This table reports calculated density, mean nearest-neighbour distance and density of states near the Fermi level for 10 crystals of space group Cmmm. The calculations used RPBE in VASP 6.6.1.

```
crystal,density (g/cm³),mean nearest-neighbour distance (Å),DOS within 0.2 eV of the Fermi level (states/eV per atom)
WMoO4,8.3,1.9918,0.32
VWO4,7.4,1.9836,0.40
TiSi,4.2,2.6562,0.59
AlMo,6.6,2.7146,0.60
TiWO4,7.2,2.0056,0.65
AgW,14.1,2.7216,0.70
TaAg,13.1,2.7816,0.71
AgMo,10.0,2.6769,0.74
AgRe,14.8,2.7221,0.79
ZrHf,9.7,3.1262,1.68
```

In most cases, the density of states near the Fermi level is higher where the mean nearest-neighbour distance is larger. Comparing AgW with AgMo gives a counterexample. The mean nearest-neighbour distance of AgW (2.7216 Å) exceeds that of AgMo (2.6769 Å), while the density of states near the Fermi level of AgW (0.70 states/eV per atom) is lower than that of AgMo (0.74 states/eV per atom).